Using GPAW 26.7.0 with MS2, we calculated the densities of states near the Fermi level of 8 crystals of space group P-3m1. The table summarizes the values. All calculations used structures that had been relaxed beforehand with PBE. The mean atomic mass is taken from the formula of each crystal and was not calculated.

\begin{tabular}{lrr}
\hline
crystal & DOS within 0.2 eV of the Fermi level (states/eV per atom) & mean atomic mass (u) \\
\hline
Al3RhRu2 & 0.45 & 64.3 \\
Co2NiSn6 & 0.35 & 98.8 \\
Hf2TiCN2 & 0.33 & 74.1 \\
HfTi2CN2 & 0.32 & 52.4 \\
Co2NiGe6 & 0.31 & 68.0 \\
Ti2CrCN2 & 0.25 & 31.3 \\
Co2NiSi6 & 0.22 & 38.3 \\
SrGa2H2 & 0.05 & 45.8 \\
\hline
\end{tabular}

- In most cases, a higher mean atomic mass goes together with a higher density of states near the Fermi level.
- Compare Hf2TiCN2 and Al3RhRu2: the mean atomic mass is higher for Hf2TiCN2 (74.1 u as opposed to 64.3 u), yet the density of states near the Fermi level of Hf2TiCN2 is lower, at 0.33 states/eV per atom against 0.45 states/eV per atom.
- The series Co2NiSi6 0.22 states/eV per atom, Co2NiGe6 0.31 states/eV per atom, Co2NiSn6 0.35 states/eV per atom replaces one element by the next one down its group. The density of states near the Fermi level increases at every step.

Whether all of these crystals can be made is not something these calculations can tell. Some of them are known only on paper.